Listed: 16 crystals of space group R3m that contain phosphorus, with their bulk modulus, Debye temperature and elastic constant C33 from PET-MAD-S 1.6 calculations in UPET. Mean atomic mass: taken from the formula, not from the calculations.

\begin{tabular}{lrrrr}
\hline
crystal & bulk modulus (GPa) & mean atomic mass (u) & elastic Debye temperature (K) & C33 (GPa) \\
\hline
Ga2In2Sb3P & 47.3 & 95.7 & 226 & 99 \\
AlIn4Sb2P3 & 56.0 & 82.3 & 253 & 113 \\
GaIn6As5P2 & 59.0 & 85.4 & 252 & 112 \\
Cu2PBr & 59.5 & 59.5 & 213 & 125 \\
Al5Sb3P2 & 59.8 & 56.2 & 335 & 123 \\
In2AsP & 60.2 & 83.9 & 251 & 109 \\
Ga2In2SbP3 & 60.5 & 73.0 & 286 & 130 \\
TlSiP & 64.2 & 87.8 & 265 & 141 \\
Ga2AsP & 69.7 & 61.3 & 364 & 147 \\
Al5As4P & 70.0 & 46.6 & 405 & 142 \\
Al2AsP & 72.9 & 40.0 & 446 & 149 \\
Al5As2P3 & 74.8 & 37.8 & 463 & 153 \\
Al3Ga2AsP4 & 76.6 & 41.9 & 447 & 159 \\
InTlPN & 81.2 & 91.0 & 251 & 162 \\
Al2PN & 121.7 & 24.7 & 667 & 294 \\
B2PN & 226.3 & 16.7 & 1145 & 628 \\
\hline
\end{tabular}

Elastic constant C33 and bulk modulus mostly rise together: a higher elastic constant C33 usually means a higher bulk modulus. An exception: the elastic constant C33 of AlIn4Sb2P3 is higher than that of In2AsP (113 GPa against 109 GPa), but its bulk modulus is lower (56.0 GPa against 60.2 GPa). Of the crystals, 3 contain nitrogen. Their mean elastic constant C33 is 361 GPa, against 131 GPa for the others. The elastic constant C33 falls step by step along Al2AsP 149 GPa, Ga2AsP 147 GPa, In2AsP 109 GPa, where one element is replaced by the next in its group. Range of the elastic constant C33: from 99 GPa for Ga2In2Sb3P to 628 GPa for B2PN.